Below are calculated values of the maximum gap near the Fermi level and distance to the site's neighbours for 7 point defects in crystals that contain selenium, obtained with HISS in the unnamed code.

```
crystal,crystal structure,defect,max. gap near the Fermi level (eV),mean distance to neighbours (Å)
PbSe2,I4/mcm,"S-doped, cell of 24 atoms",0.46,2.214
Bi2SeO2,I4/mmm,"Si-doped, cell of 25 atoms",0.67,3.536
Cu3PSe4,I-42m,"Mo-doped, cell of 40 atoms",1.06,2.364
InAgSe2,I-42d,"S-doped, cell of 40 atoms",1.48,2.525
MgPSe3,–,"Bi-doped, sheet, cell of 40 atoms",1.50,2.572
CuAgHgSiSe4,I-4,"Zn-doped, cell of 32 atoms",1.54,2.538
CdSe,wurtzite,"Zn-doped, cell of 36 atoms",2.00,2.485
```

We see no clear connection between the maximum gap near the Fermi level and the distance to the site's neighbours among these crystals. The distance to the site's neighbours is largest for Si-doped Bi2SeO2 (3.536 Å) and smallest for S-doped PbSe2 (2.214 Å).